## Calculated band gaps of crystals that contain indium

The table below lists the calculated band gaps of 10 crystals that contain indium, obtained with AM05 in SIESTA 5.4.2. The crystal structures had been relaxed beforehand with PBE. Unlike the other columns, the mean atomic mass comes from the formula alone rather than from the calculations. One should expect the band gaps from AM05 to fall below measured ones in most cases.

```
crystal            mean atomic mass (u)  band gap (eV)
InPd5As (P4/mmm)                  103.1            0.0
La4InSnPb4 (P4/m)                 161.8            0.0
In3SbAs2 (Pm)                     102.7            0.0
YInSb2N4 (Pmm2)                    62.9            0.0
In2TeSe (P4/mmm)                  109.1            0.0
In5AsP4 (R3m)                      77.3            0.2
Sc6InN7 (Immm)                     34.5            0.3
In2O3 (Ia-3)                       55.5            0.9
Al2GaInN4 (P3m1)                   36.8            1.1
NbInPb2O6 (Amm2)                   71.8            2.5
```

In this set the mean atomic mass and the band gap pull in opposite directions: where the mean atomic mass is higher, the band gap is mostly smaller. NbInPb2O6 does not fit this tendency: its mean atomic mass is higher than that of Sc6InN7 (71.8 u against 34.5 u), yet its band gap is larger (2.5 eV against 0.3 eV).